For 15 crystals that contain gold, the bulk modulus, mean nearest-neighbour distance and maximum zone-centre phonon frequency without LO shift were obtained from LDA calculations carried out with GPAW 26.7.0, and the results are collected in the following table. The mean atomic mass is not a result of the calculations but follows directly from the chemical formula.

```
crystal                bulk modulus (GPa)  mean atomic mass (u)  mean nearest-neighbour distance (Å)  max. phonon at Γ, no LO shift (cm⁻¹)
YAu3 (Cu3Au type)                     132                 170.0                                3.002                                 154.8
ZnAu (CsCl type)                      160                 131.2                                2.686                                 148.6
Cd2AgAu (Heusler)                     126                 132.4                                2.831                                 138.7
NaAuSe (P6_3/mmc)                      47                  99.6                                2.743                                 163.5
KAuCl4 (I4/mcm)                        22                  63.0                                2.417                                 351.9
Li3Au (Fm-3m)                          42                  54.4                                2.656                                 390.3
AlGaAu (half-Heusler)                 115                  97.9                                2.590                                 239.3
TiAlAu (half-Heusler)                 140                  90.6                                2.595                                 286.3
Ba2AgAuBi2 (P-6m2)                     47                 166.2                                3.064                                 136.5
ZnGaAu (half-Heusler)                 110                 110.7                                2.582                                 167.6
Au3N (ReO3 type)                      132                 151.2                                2.116                                 480.3
HfAlAu (half-Heusler)                 144                 134.1                                2.673                                 265.4
ZrAlAu (half-Heusler)                 137                 105.1                                2.687                                 263.4
AlAuO2 (R-3m)                         210                  64.0                                1.957                                 717.0
Au4BrN (P-43m)                         87                 147.0                                2.056                                 681.4
```

The extremes of the bulk modulus in this set are AlAuO2, at 210 GPa, and KAuCl4, at 22 GPa, the former being the highest and the latter the lowest. Within this set, the bulk modulus does not follow the mean atomic mass in any recognizable way.